The following table gives calculated values for 13 crystals of space group Pm that contain antimony: the transverse speed of sound, bulk modulus and density, obtained with PET-OMat-S in UPET 0.3.1. Of the listed quantities, the mean atomic mass is the one that does not depend on the calculations, since the formula determines it.

```
crystal,transverse speed of sound (km/s),mean atomic mass (u),bulk modulus (GPa),density (g/cm³)
Fe3NiSbAs7,3.16,73,121,7.464
Al5GaSb3As2P,2.92,63,57,3.959
Al4Ga2Sb3As3,2.72,70,54,4.320
Ga3In3SbP5,2.70,69,59,4.591
Sr2VSbO6,2.66,44,70,4.555
AlIn7Sb2P6,2.41,79,52,4.678
Al2GaInSb3As,2.38,85,48,4.697
Ga3In3SbAs4P,2.37,84,52,5.124
Al5Ga3In2Sb10,2.29,90,43,4.738
GaIn3Sb2AsP,2.22,95,46,5.202
AlIn7Sb2As6,2.15,95,46,5.189
AlIn7Sb2N6,2.04,72,41,5.971
Ni3Sn2BiSb,2.00,106,90,9.235
```

With 3.16 km/s, the transverse speed of sound of Fe3NiSbAs7 is the highest in the table. The transverse speed of sound of Ni3Sn2BiSb, 2.00 km/s, is the lowest. On the whole, the transverse speed of sound and the mean atomic mass move in opposite directions: where the transverse speed of sound is higher, the mean atomic mass is mostly lower.

Compare Fe3NiSbAs7 with Sr2VSbO6: the transverse speed of sound is higher for Fe3NiSbAs7 (3.16 km/s) than for Sr2VSbO6 (2.66 km/s), while the mean atomic mass of Fe3NiSbAs7 (73 u) is higher than that of Sr2VSbO6 (44 u). This is an exception to the tendency. Along the series AlIn7Sb2N6 2.04 km/s, AlIn7Sb2P6 2.41 km/s, AlIn7Sb2As6 2.15 km/s, where one element moves down its group, the transverse speed of sound does not change in one direction throughout. Among the crystals, 8 contain indium. Their mean transverse speed of sound is 2.32 km/s, while the other crystals have a mean of 2.69 km/s.